We calculated lattice parameter a and formation energy for 6 crystals of space group Fddd. The runs used PET-MAD-S 1.6 in UPET. Results are in the table.

| crystal | a (Å) | formation energy (eV/atom) |
|---|---|---|
| K2VAgS4 | 5.764 | -1.152 |
| NbSn2 | 5.690 | -0.110 |
| K2TaAgS4 | 5.930 | -1.240 |
| Rb2TaAgS4 | 5.956 | -1.263 |
| Cs2TaAgS4 | 5.996 | -1.299 |
| K2NbAgS4 | 5.894 | -1.215 |

For all crystals in the table, the lattice parameter a and the formation energy give opposite orders. Mean formation energy: -1.267 eV/atom for the 3 crystals that contain tantalum, -0.826 eV/atom for the rest.